Exercise on crystals that contain selenium: band gaps

Using VASP at the PBE0 level, we computed the band gaps of 9 crystals that contain selenium. The table collects these results. Before the calculations, all structures were relaxed with a different method, PBE+D3(BJ). The column with the mean atomic mass comes straight from the formula, not from the calculations.

| crystal | structure | mean atomic mass (u) | band gap (eV) |
|---|---|---|---|
| ZrSe2 | CdI2 type | 83.1 | 1.330 |
| Ga6TeSe3S2 | P321 | 70.6 | 2.584 |
| TiSn2Se3S3 | P3m1 | 68.7 | 1.620 |
| HfTiSn3Se5S5 | P3m1 | 75.8 | 1.438 |
| Ga3InSe4 | P3m1 | 80.0 | 2.053 |
| ZrHf2Se6 | P-31m | 102.4 | 1.511 |
| In8Te2Se3S3 | P3m1 | 94.2 | 1.496 |
| SiSe2 | Ibam | 62.0 | 3.168 |
| Hf2TeSe3 | Cm | 120.2 | 0.000 |

Of the crystals in the table, SiSe2 has the largest band gap, 3.168 eV, and Hf2TeSe3 has the smallest, 0.000 eV. Crystals with a larger band gap mostly have a lower mean atomic mass, although this is a tendency rather than a strict rule. The tendency does not hold for ZrHf2Se6 and ZrSe2. The band gap of ZrHf2Se6 is larger, 1.511 eV against 1.330 eV, but its mean atomic mass, 102.4 u, is higher than that of ZrSe2, 83.1 u. If we take only the 3 crystals that contain hafnium, we find a mean band gap of 0.983 eV, compared with 2.042 eV for all others.